Point defects in crystals that contain arsenic: calculated distance to the site's neighbours and change in volume per atom

Here I collect 11 point defects in crystals that contain arsenic and give their distance to the site's neighbours and change in volume per atom, each calculated with PBE using VASP.

| crystal | crystal structure | defect | mean distance to neighbours (Å) | change in volume (%) |
|---|---|---|---|---|
| Li2Mg3As2S | P4/mmm | I-doped, cell of 32 atoms | 2.912 | 3.2 |
| Ga3Sb2As | P3m1 | Zn-doped, cell of 24 atoms | 2.615 | -0.6 |
| Al3Ga3SbAs5 | P3m1 | Sn-doped, cell of 48 atoms | 2.679 | 1.5 |
| BaCd2As2 | P-3m1 | 16.7% Al | 2.600 | -0.4 |
| Al5GaAs6 | Cm | Ge-doped, cell of 36 atoms | 2.460 | 0.2 |
| GaInAs2 | R3m | Cd-doped, cell of 28 atoms | 2.669 | 1.1 |
| ZrHfAs2 | P-6m2 | Sn-doped, cell of 32 atoms | 2.916 | 1.2 |
| In4SbAs3 | P-43m | Sn-doped, cell of 32 atoms | 2.790 | 0.1 |
| GaIn2As3 | P3m1 | Si-doped, cell of 24 atoms | 2.446 | -1.7 |
| In2AsP | Cm | Sn-doped, cell of 24 atoms | 2.650 | 1.1 |
| GaInAsP | Pmm2 | 12.5% Sn | 2.618 | 1.1 |

The largest change in volume per atom in the table belongs to I-doped Li2Mg3As2S, at 3.2 %, and the smallest to Si-doped GaIn2As3, at -1.7 %. Crystals with a larger change in volume per atom mostly have a larger distance to the site's neighbours as well. The tendency does not hold for Sn-doped In2AsP and Sn-doped In4SbAs3. The change in volume per atom of Sn-doped In2AsP is 1.1 % and that of Sn-doped In4SbAs3 is 0.1 %, but the distance to the site's neighbours of Sn-doped In2AsP, 2.650 Å, is smaller than the 2.790 Å of Sn-doped In4SbAs3. The same kind of exception occurs with Ge-doped Al5GaAs6 and Zn-doped Ga3Sb2As. Although Ge-doped Al5GaAs6 has a larger change in volume per atom (0.2 %, versus -0.6 % for Zn-doped Ga3Sb2As), its distance to the site's neighbours is smaller, namely 2.460 Å versus 2.615 Å.